Computed net spin moments per atom of crystals that contain sulfur

This table holds the net spin moments per atom that I calculated for 11 crystals that contain sulfur. The calculations were done with r2SCAN+rVV10 in VASP. For the structures, I used those obtained earlier by relaxation with PBE+D3(BJ). I derived the mean atomic mass from each formula. It is not a calculated result.

| crystal | net moment per atom (μB) | mean atomic mass (u) |
|---|---|---|
| CuH2SO5 (P-1) | 0.111 | 19.74 |
| VSn2S6 (C2/m) | 0.111 | 53.41 |
| ReMo2S6 (P3m1) | 0.107 | 63.39 |
| HfVSe3S (Pm) | 0.188 | 83.07 |
| VMo3Se4S4 (P3m1) | 0.077 | 65.24 |
| V2W2SeS7 (Pm) | 0.153 | 64.41 |
| V2Se3S (P3m1) | 0.318 | 61.81 |
| V2Mo2SeS7 (Pm) | 0.156 | 49.76 |
| VPtSe3S (Pm) | 0.165 | 85.83 |
| Ti2V2SeS7 (Pm) | 0.154 | 41.75 |
| ReMoTeS3 (P3m1) | 0.122 | 84.32 |

In this table, knowing the net spin moment per atom of a crystal tells me little about its mean atomic mass. The largest net spin moment per atom in the table belongs to V2Se3S (0.318 μB), the smallest to VMo3Se4S4 (0.077 μB).